Here we look at 8 crystals that contain osmium. For each one, the minimum optical phonon frequency, heat capacity at 300 K and volume per atom were computed with PBEsol, using Quantum ESPRESSO 7.5, and the results are collected in the table.

```
crystal        min. optical phonon at Γ (cm⁻¹)  isobaric heat capacity at 300 K (J/(K·mol of atoms))  volume per atom (Å³)
Nb3Os (Pm-3n)                            127.4                                                    24                  16.6
OsSe2 (Pa-3)                             121.0                                                    23                  17.4
OsAs2 (Pnnm)                             129.7                                                    23                  16.9
OsS2 (Pnnm)                              129.4                                                    21                  15.2
OsS2 (Pa-3)                              141.9                                                    21                  14.6
OsP2 (Pnnm)                              155.4                                                    21                  14.5
OsP4 (P2_1/c)                            144.3                                                    20                  15.3
OsO2 (rutile)                            153.9                                                    18                  10.6
```

There is a tendency here, though not a strict law. A larger volume per atom generally goes with a lower minimum optical phonon frequency. OsAs2 and Nb3Os run against this tendency. OsAs2 has the larger volume per atom of the two (16.9 Å³ and 16.6 Å³), while its minimum optical phonon frequency is higher (129.7 cm⁻¹ and 127.4 cm⁻¹). Of all the crystals listed, OsP2 has the highest minimum optical phonon frequency and OsSe2 the lowest minimum optical phonon frequency, with 155.4 cm⁻¹ and 121.0 cm⁻¹.